### Values of formation energy and mean nearest-neighbour distance in a set of crystals of space group P2/m

For 13 crystals of space group P2/m, the formation energy and mean nearest-neighbour distance were calculated with r2SCAN using the unnamed plane-wave code, and the results are collected below. Unlike the calculated columns, the mean atomic mass comes from the formula.

| crystal | formation energy (eV/atom) | mean nearest-neighbour distance (Å) | mean atomic mass (u) |
|---|---|---|---|
| Zr2HfTiO8 | -3.59 | 2.0372 | 44.7 |
| In2Ag9Bi | 0.01 | 2.9363 | 117.5 |
| Sr3Mg3N4 | -0.68 | 2.1927 | 39.2 |
| Nb3Ag | 0.16 | 2.6989 | 96.6 |
| SiSn3O8 | -2.02 | 1.9363 | 42.7 |
| ZrTa2C3 | -0.87 | 2.2499 | 81.5 |
| ScNbMo2 | 0.11 | 2.7608 | 82.4 |
| HfVMo2 | 0.06 | 2.6709 | 105.3 |
| ZrHfW2O8 | -2.66 | 2.0002 | 63.8 |
| In4Cu7Au | 0.02 | 2.6431 | 91.8 |
| CoNi2RuSi8 | -0.38 | 2.3164 | 41.8 |
| NbMo3 | -0.07 | 2.7472 | 95.2 |
| LiLaZrTiO6 | -3.31 | 2.0859 | 38.1 |

A larger mean nearest-neighbour distance mostly goes with a higher formation energy, though not in every case. Compared with Nb3Ag, In2Ag9Bi has a larger mean nearest-neighbour distance (2.9363 Å versus 2.6989 Å) and yet a lower formation energy (0.01 eV/atom versus 0.16 eV/atom). In2Ag9Bi has the largest mean nearest-neighbour distance (2.9363 Å) and SiSn3O8 the smallest mean nearest-neighbour distance (1.9363 Å).